## A data brief on crystals that contain sulfur: density of states near the Fermi level, net spin moment per atom and degree of spin polarisation near the Fermi level

For 6 crystals that contain sulfur, the density of states near the Fermi level, net spin moment per atom and degree of spin polarisation near the Fermi level were calculated with WC, using FLEUR, and are listed in the table. These calculations start from structures that had already been relaxed with PBE. The mean atomic mass comes from the formula of each crystal rather than from the calculations.

```
crystal    structure  DOS within 0.2 eV of the Fermi level (states/eV per atom)  mean atomic mass (u)  net moment per atom (μB)  degree of spin polarisation (%)
MnS        rock salt                                                       0.54                    43                       2.2                             8.92
MnCrS2        P4/mmm                                                       0.53                    43                       2.1                            28.75
HoS        rock salt                                                       8.11                    98                       1.7                            97.21
ErS        rock salt                                                       7.50                   100                       1.1                            97.50
FeS           P4/nmm                                                       0.93                    44                       0.7                            40.19
FeCu2SnS4      I-42m                                                       0.36                    54                       0.5                            61.29
```

At 97.50 %, the degree of spin polarisation near the Fermi level of ErS is the highest in the set. At the other end is MnS, with 8.92 %. In most cases, a crystal whose degree of spin polarisation near the Fermi level is higher also has a higher mean atomic mass.